### Crystals of four elements: formation energy, effective hole mass and minimum direct gap

The table lists 16 crystals of four elements with their formation energy, effective hole mass and minimum direct gap. All values were calculated with PBEsol in Quantum ESPRESSO.

| crystal | formation energy (eV/atom) | hole mass (mₑ) | minimum direct gap (eV) |
|---|---|---|---|
| MgZn4Se2S3 (R3m) | -0.862 | 0.354 | 1.62 |
| TaSn2BiO6 (R-3) | -1.760 | 0.554 | 2.13 |
| Al3In4As4P3 (R3m) | -0.305 | 0.141 | 0.42 |
| KAl2TlH8 (Cmmm) | -0.059 | 0.316 | 2.33 |
| Mg3Cd2Te2Se3 (R3m) | -0.810 | 0.302 | 0.51 |
| Sc2AlBiO6 (P-6m2) | -2.586 | 0.904 | 2.08 |
| ScInSi2O7 (C2) | -2.804 | 2.252 | 3.65 |
| AlCuW2O8 (C2/c) | -2.134 | 2.454 | 1.06 |
| Al6SbAsP4 (Pm) | -0.444 | 0.305 | 0.56 |
| NaMgVO4 (Cmcm) | -2.493 | 2.607 | 3.66 |
| La2MgTiO6 (R-3) | -3.353 | 1.075 | 3.35 |
| SrPbI2F2 (R-3m) | -2.233 | 1.273 | 3.00 |
| ScZn2InO5 (P6_3/mmc) | -2.067 | 1.022 | 1.63 |
| Zr2HfTiO8 (I-4) | -3.446 | 1.587 | 3.51 |
| TiSnPb2O6 (Fm-3m) | -1.893 | 0.526 | 2.59 |
| CaZn2Cd3S6 (P3m1) | -0.855 | 0.558 | 1.36 |

The minimum direct gap ranges from 0.42 eV for Al3In4As4P3 to 3.66 eV for NaMgVO4. As a rule, a larger minimum direct gap comes with a lower formation energy. The trend is clear but not strict. Against the trend, the formation energy of KAl2TlH8 is higher than that of AlCuW2O8, at -0.059 eV/atom against -2.134 eV/atom. This holds although the minimum direct gap of KAl2TlH8 is larger, at 2.33 eV against 1.06 eV.